## Computed electron affinity, ionisation energy and minimum direct gap for sheets that contain sulfur

The table below lists the electron affinity, ionisation energy and minimum direct gap of 12 sheets that contain sulfur, calculated with LDA in Quantum ESPRESSO 7.5. The calculations were performed on crystal structures that had first been relaxed with PBE+D3(BJ).

| crystal | form | electron affinity (eV) | ionisation energy (eV) | minimum direct gap (eV) |
|---|---|---|---|---|
| HfTiS4 | 3 layers | 6.01 | 6.183 | 0.2 |
| PtSnSe2S2 | 2 layers | 5.13 | 5.539 | 0.8 |
| In4Te2SeS | 2 layers | 4.77 | 5.549 | 0.9 |
| GeSnS4 | 2 layers | 5.93 | 6.628 | 1.0 |
| ZrHf2S6 | 2 layers | 5.55 | 6.516 | 1.1 |
| HfPtS4 | 2 layers | 5.41 | 6.304 | 1.1 |
| ZrSeS | turned 180°, S over S | 5.52 | 5.983 | 1.1 |
| InS | parallel, S over a hollow | 5.13 | 6.301 | 1.2 |
| ZrS2 | 5 layers | 5.71 | 6.421 | 1.4 |
| HfSeS | 3 layers | 5.35 | 5.873 | 1.5 |
| SnS2 | parallel, S over a deeper S | 5.57 | 6.895 | 1.6 |
| WS2 | turned 180°, S over W | 4.21 | 5.505 | 1.9 |

The electron affinity does not appear to follow the minimum direct gap in any consistent way across this set of crystals. Among these crystals, the minimum direct gap is largest for WS2 (1.9 eV) and smallest for HfTiS4 (0.2 eV).